Table: surface energy and band gap, films that contain sulfur

Calculated surface energy and band gap for 9 films that contain sulfur (PBEsol, VASP).

| crystal | crystal structure | film | surface energy (J/m²) | band gap (eV) |
|---|---|---|---|---|
| YTi2S4I(101) | P4/mmm | 8.3 Å | 0.12 | 0.00 |
| NiCuSe2S2(110) | P2/m | 5.8 Å | 0.26 | 0.00 |
| Ge3Te2S(010) | Cm | 4.0 Å | 0.27 | 0.69 |
| Cd5TeSe2S2(100) | Imm2 | 4.3 Å | 0.29 | 2.02 |
| Zn4SeS3(010) | Cm | 5.8 Å | 0.46 | 2.65 |
| MgZn3SeS3(010) | Cm | 5.8 Å | 0.48 | 2.70 |
| ZnS(110) | zinc blende | 9.5 Å | 0.53 | 2.40 |
| In2SeS(100) | Pmn2_1 | 6.0 Å | 0.59 | 0.68 |
| CdS(110) | rock salt | 17.2 Å | 0.72 | 0.00 |

CdS(110) has the highest surface energy, at 0.72 J/m². YTi2S4I(101) has the lowest, at 0.12 J/m². No clear trend links the band gap to the surface energy here.